### Crystals with the wurtzite structure: lattice parameter c and volume per atom

For 9 crystals with the wurtzite structure we have calculated the lattice parameter c and volume per atom with MACE-MPA-0+D3(BJ), and the runs were done in MACE 0.3.16. The results are tabulated below.

| crystal | c (Å) | volume per atom (Å³) |
|---|---|---|
| BeO | 4.3921 | 6.89 |
| SiC | 5.0482 | 10.40 |
| MgO | 5.0986 | 11.80 |
| BeS | 5.6383 | 14.27 |
| BeSe | 5.9865 | 17.31 |
| CuCl | 6.3062 | 18.85 |
| AlP | 6.3291 | 20.24 |
| BeTe | 6.5638 | 22.46 |
| AgBr | 7.2630 | 30.11 |

Sorted by lattice parameter c, the crystals fall in exactly the same order as when sorted by volume per atom, with no exceptions. Lattice parameter c runs from 4.3921 Å for BeO up to 7.2630 Å for AgBr. The lattice parameter c climbs steadily down the group in BeO 4.3921 Å, BeS 5.6383 Å, BeSe 5.9865 Å, BeTe 6.5638 Å, the rest of the formula staying the same.